# Computed values of volume per atom and band gap on the k-point mesh, crystals of space group R3m that contain oxygen

This table holds the calculated volume per atom and band gap on the k-point mesh of 9 crystals of space group R3m that contain oxygen. The calculations were done in VASP at the PBE+U level. Zero stands for any gap under 0.1 eV.

```
crystal,volume per atom (Å³),gap on the k-point mesh (eV)
Co5NiO8,9.62,1.94
V6CdPb2O18,12.65,1.91
MnPb2Sb6O18,13.24,1.88
Eu3GeO5,16.99,0.52
Co3Ni2AgO8,10.31,0.18
KMn11O17,13.47,0.00
KCr11O17,12.91,0.00
LiCr3Co2O8,10.27,0.00
ZnFe4CuO8,10.98,0.00
```

Eu3GeO5 has the largest volume per atom of all entries (16.99 Å³), while Co5NiO8 has the smallest (9.62 Å³). If you sort the crystals by volume per atom, the band gap on the k-point mesh does not rise or fall in any clear pattern. Splitting the table helps here: the 3 crystals that contain cobalt have an average volume per atom of 10.07 Å³, the other crystals one of 13.37 Å³.

Keep in mind that calculations like these don't show whether all of these crystals can actually be made. Some of them exist only on paper.